Using GPAW 26.7.0 with LDA, I obtained the maximum atomic spin moment and orbital moment of the most magnetic element of 8 crystals that contain iron, listed in the table below.

```
crystal                max. spin moment of an atom (μB)  orbital moment of the most magnetic element (μB)
Ti2MnAl2FePt2 (P-4m2)                               1.0                                           -0.0129
MnFe (CsCl type)                                    1.6                                            0.0407
Fe2CoGe (F-43m)                                     2.5                                            0.0474
MnFe2Co (P4/mmm)                                    2.0                                            0.0574
MnFe3Co2 (P-3m1)                                    2.4                                            0.0629
FeNi (P4/mmm)                                       2.3                                            0.0667
FeCu (P4/mmm)                                       2.2                                            0.0691
FePt (P4/mmm)                                       2.7                                            0.0831
```

There is a general tendency for the orbital moment of the most magnetic element to be higher when the maximum atomic spin moment is larger. The tendency does not hold for Fe2CoGe and FeCu. The maximum atomic spin moment of Fe2CoGe is larger (2.5 μB, against 2.2 μB for FeCu). Its orbital moment of the most magnetic element is lower (0.0474 μB, against 0.0691 μB).